# Table of densities of states near the Fermi level for crystals of space group P-6m2 that contain sulfur

In VASP 6.6.1, we ran r2SCAN+rVV10 calculations on 10 crystals of space group P-6m2 that contain sulfur. The table holds the resulting densities of states near the Fermi level. For the structure relaxation, rev-vdW-DF2 was used, which is not the method behind the values shown here. Keep in mind that the mean atomic mass is given by the formula. It is not an output of the calculations.

| crystal | DOS within 0.2 eV of the Fermi level (states/eV per atom) | mean atomic mass (u) |
|---|---|---|
| VReS4 | 0.93 | 61 |
| NbReS4 | 0.72 | 68 |
| TaReS4 | 0.66 | 83 |
| Co2SeSO | 0.53 | 49 |
| VReSe2S2 | 0.43 | 77 |
| TaWS4 | 0.38 | 82 |
| ReSnS4 | 0.35 | 72 |
| HgSnS2 | 0.18 | 96 |
| VMoS4 | 0.12 | 46 |
| Ga2SeSO | 0.12 | 53 |

The series VReS4 0.93 states/eV per atom, NbReS4 0.72 states/eV per atom, TaReS4 0.66 states/eV per atom replaces one element by the next one down its group, and each replacement lowers the density of states near the Fermi level. The density of states near the Fermi level does not follow the mean atomic mass in any clear way here.